**A table of minimum direct gap and volume per atom for crystals of space group I4/mmm that contain oxygen**

The values in the following table, the minimum direct gap and volume per atom of 7 crystals of space group I4/mmm that contain oxygen, were obtained from revTPSS calculations in VASP.

| crystal | minimum direct gap (eV) | volume per atom (Å³) |
|---|---|---|
| Sr2SiO4 | 4.7 | 12.1 |
| Sr2ZrO4 | 3.4 | 15.6 |
| Sr2SnO4 | 3.2 | 15.1 |
| Mg3Zn2O5 | 3.0 | 9.6 |
| Rb2Li2Br2O | 2.3 | 24.7 |
| Rb2K2Br2O | 1.3 | 34.4 |
| Cs2Rb2Br2O | 0.7 | 42.0 |

On the whole, the minimum direct gap is smaller where the volume per atom is larger, although the rule is not strict. One exception is Sr2ZrO4, which has a larger volume per atom than Mg3Zn2O5 (15.6 Å³ against 9.6 Å³) but a larger minimum direct gap (3.4 eV against 3.0 eV). The largest volume per atom belongs to Cs2Rb2Br2O (42.0 Å³) and the smallest to Mg3Zn2O5 (9.6 Å³). A mean volume per atom of 33.7 Å³ belongs to the 3 crystals that contain bromine, and one of 13.1 Å³ to all the others.